Using VASP and r2SCAN, we calculated the density of states near the Fermi level and change in volume per atom of 12 point defects in crystals that contain cobalt, and the table that follows lists them for each crystal.

```
crystal      crystal structure                      defect  DOS within 0.4 eV of the Fermi level (states/eV per atom)  change in volume (%)
CoPtO2                    R-3m                      25% Ag                                                        0.2                 1.628
Co2NiRuSi8              P4/mmm  Ga-doped, cell of 24 atoms                                                        0.2                 3.685
Al2CoNi4Si3               Amm2                    12.5% Ag                                                        0.4                 5.035
CoNi2Si6                  Immm  Mn-doped, cell of 36 atoms                                                        0.2                 0.498
Co2NiSi6                 P-3m1                    16.7% As                                                        0.2                 4.367
MnCo                 CsCl type  Cu-doped, cell of 32 atoms                                                        0.7                 1.425
CoNi3Si2                Pmc2_1  As-doped, cell of 24 atoms                                                        0.5                 1.675
CoPtSi2                 Pmc2_1                      25% Au                                                        0.2                 1.165
Co3NiSi4                    R3                    12.5% Al                                                        0.3                 1.122
Co3S4                    Fd-3m                     6.25% P                                                        0.7                −0.090
ScCo3B2                 P6/mmm  Ta-doped, cell of 36 atoms                                                        0.5                −0.634
Co2Ni2WSi7                 R3m                    14.3% Ga                                                        0.2                 1.030
```

If you compare the change in volume per atom with the density of states near the Fermi level, you will not find a consistent pattern in this table. Of all the crystals here, Al2CoNi4Si3 with 12.5% Ag has the largest change in volume per atom (5.035 %), while Ta-doped ScCo3B2 has the smallest (−0.634 %). Grouping the crystals gives the following means for the change in volume per atom: 2.487 % for the 7 that contain nickel, and 0.699 % for the remainder.